Listed below are ionisation energy and minimum direct gap for 11 films with (10-10) faces. None of the values is measured, since all come from PBE calculations in SIESTA. The geometries used here come from an earlier relaxation with PBEsol.

| crystal | crystal structure | film | ionisation energy (eV) | minimum direct gap (eV) |
|---|---|---|---|---|
| ScAl2N3(10-10) | – | 8 Å, Sc at the surface | 3.21 | 2.040 |
| AlAs(10-10) | wurtzite | 13.9 Å | 5.21 | 1.720 |
| CuH(10-10) | wurtzite | 7.3 Å | 4.43 | 1.327 |
| Sc2GaN3(10-10) | P-3m1 | 8.1 Å | 3.98 | 0.936 |
| Sc2InN3(10-10) | P-3m1 | 14.0 Å | 3.42 | 0.466 |
| InN(10-10) | wurtzite | 15.3 Å | 4.99 | 0.250 |
| GaN(10-10) | wurtzite | 11.0 Å | 5.57 | 1.749 |
| BaP2C(10-10) | R-3m | 9.0 Å | 4.24 | 1.083 |
| ZrSiC2(10-10) | P6_3mc | 5.7 Å | 2.71 | 0.501 |
| ScAlN2(10-10) | R-3m | 3.5 Å | 4.19 | 2.000 |
| SiGe(10-10) | wurtzite | 13.6 Å, H-capped | 4.34 | 0.802 |

- ScAl2N3(10-10) shows the largest minimum direct gap in the table, with 2.040 eV. InN(10-10) lies at the other end, with 0.250 eV.
- The ionisation energy varies without a clear dependence on the minimum direct gap.
- Crystals that contain aluminium number 3 in this table. Their mean minimum direct gap is 1.920 eV, compared with 0.889 eV for the others.